Density and volume per atom for a set of crystals that contain carbon

The table below lists the density and volume per atom of 10 crystals that contain carbon, as calculated with PBE in VASP 6.6.1.

```
crystal,density (g/cm³),volume per atom (Å³)
TiW3C4 (P4/mmm),12.9,10.4
HfC (Pc),12.6,12.6
Hf5C3 (P3m1),9.4,20.5
Zr3TiC4 (Cmmm),6.2,12.4
Zr2C3 (R-3c),5.1,14.3
SiC (I-4m2),3.2,10.3
SiC4 (P4/mmm),3.2,7.9
Be3C2 (R-3c),2.4,7.1
Si3C4 (C2/m),2.1,14.9
Na2C3 (P321),1.1,25.7
```

The volume per atom ranges from 7.1 Å³ for Be3C2 to 25.7 Å³ for Na2C3. For this set of crystals, knowing the volume per atom gives little indication of the density. The density equals the mean atomic mass divided by the volume per atom. With the mass in u and the volume in Å³, multiplying by 1.6605 gives the density in g/cm³. A similar volume per atom does not imply a similar density: HfC and Zr3TiC4, at 12.6 Å³ and 12.4 Å³, have density values of 12.6 g/cm³ and 6.2 g/cm³.